## Net spin moments per atom of crystals of four elements

We calculate the net spin moments per atom of 8 crystals of four elements with LDA in ABINIT and collect the values in the table below. A relaxation with PBEsol provides the crystal structures used here. The mean atomic mass does not come from the calculations. It follows from the formula.

| crystal | structure | mean atomic mass (u) | net moment per atom (μB) |
|---|---|---|---|
| HfCrNO | R3m | 65.1 | 0.25 |
| FeCoNiPt | Pmm2 | 92.1 | 1.34 |
| BaSrRu2O6 | Fm-3m | 52.3 | 0.19 |
| HfTi2MoO8 | C222 | 41.5 | 0.14 |
| HfTiNb2O8 | I-42m | 45.0 | 0.05 |
| BaMnPF | P4/nmm | 60.6 | 0.31 |
| Rb2KVF6 | Fm-3m | 37.5 | 0.20 |
| HfTi2WO8 | C222 | 48.8 | 0.08 |

- The table shows a tendency for the net spin moment per atom to increase with the mean atomic mass.
- HfTi2WO8 breaks the pattern relative to Rb2KVF6. Its mean atomic mass is higher (48.8 u against 37.5 u), and still its net spin moment per atom is smaller (0.08 μB against 0.20 μB).
- HfTiNb2O8 shows the smallest net spin moment per atom, 0.05 μB, and FeCoNiPt the largest, 1.34 μB.
- Averaged over the 5 crystals that contain oxygen, the net spin moment per atom is 0.14 μB. The remaining crystals average 0.62 μB.